**Crystals of three elements: band gaps**

Here are 12 crystals of three elements. We calculated their band gaps with PBEsol+D3, using SIESTA 5.4.2. Before these runs, the structures had already been relaxed, using PBE. The mean atomic mass is here for reference. It's fixed by the formula, not computed.

```
crystal	mean atomic mass (u)	band gap (eV)
Si3Ge2O10 (C2)	26.0	4.6
SiGeO4 (Cc)	27.5	4.0
LaAlO3 (cubic perovskite)	42.8	3.4
CsGaS2 (C2/c)	66.7	3.0
AlGa2N3 (Cm)	34.7	2.5
MgGa2O4 (Imma)	32.5	2.3
Al6P5N (P31m)	27.6	1.4
GeSnO4 (I4_1/a)	42.6	0.7
RbAuBr3 (C2/m)	104.4	0.6
Ga2SbAs (Pmn2_1)	84.0	0.0
Ga2SbAs (P-4m2)	84.0	0.0
Ga2SbAs (Pmm2)	84.0	0.0
```

Now compare the mean atomic mass with the band gap. A higher mean atomic mass mostly comes with a smaller band gap. But look at LaAlO3 and Al6P5N. LaAlO3 has the higher mean atomic mass, 42.8 u against 27.6 u. Yet its band gap is larger: 3.4 eV against 1.4 eV. Average the band gap over the 3 crystals that contain antimony. You get 0.0 eV. Over the rest, 2.5 eV. LaAlO3 and GeSnO4 have nearly equal mean atomic masses, 42.8 u and 42.6 u. Their band gaps differ clearly, 3.4 eV and 0.7 eV.